Comparison of crystals that contain antimony by calculated formation energy, density and mean nearest-neighbour distance

Calculations with LDA in CP2K 2026.2 were carried out for 10 crystals that contain antimony. The resulting formation energy, density and mean nearest-neighbour distance are summarized in the table. No calculation is required for the mean atomic mass, which is determined by the formula.

\begin{tabular}{lrrrr}
\hline
crystal & mean atomic mass (u) & formation energy (eV/atom) & density (g/cm³) & mean nearest-neighbour distance (Å) \\
\hline
PbSb2Te4 (R-3m) & 137.30 & -0.1880 & 7.214 & 3.0649 \\
GaInSbAs (Cm) & 95.31 & -0.1576 & 5.697 & 2.5585 \\
Ga2In2Sb3P (Cmm2) & 95.67 & -0.1239 & 5.594 & 2.5425 \\
Ga3InSb2As2 (Pm) & 89.67 & -0.1808 & 5.665 & 2.5081 \\
Ga8Sb3As4N (P3m1) & 77.30 & -0.1234 & 5.621 & 2.3941 \\
Pb2Sb2O5 (P-3m1) & 81.99 & -0.9687 & 8.620 & 2.3839 \\
AlGaBSb3 (Cm) & 78.80 & 0.2808 & 5.593 & 2.3425 \\
CuSbF4 (Cmmm) & 43.55 & -1.7622 & 5.091 & 2.0925 \\
GaSbN2 (P3m1) & 54.87 & 0.0395 & 5.875 & 2.0160 \\
Al2Ga2SbN3 (Pm) & 44.65 & -0.5144 & 5.274 & 1.9932 \\
\hline
\end{tabular}

In most cases, the mean nearest-neighbour distance is larger where the mean atomic mass is higher. An exception to this tendency is provided by Ga2In2Sb3P and GaInSbAs: Ga2In2Sb3P has the higher mean atomic mass of the two (95.67 u against 95.31 u), yet its mean nearest-neighbour distance (2.5425 Å) is smaller than that of GaInSbAs (2.5585 Å). Values of the mean nearest-neighbour distance range from 1.9932 Å for Al2Ga2SbN3 to 3.0649 Å for PbSb2Te4. LDA usually gives volumes slightly smaller than measured, and thus densities that are slightly too high.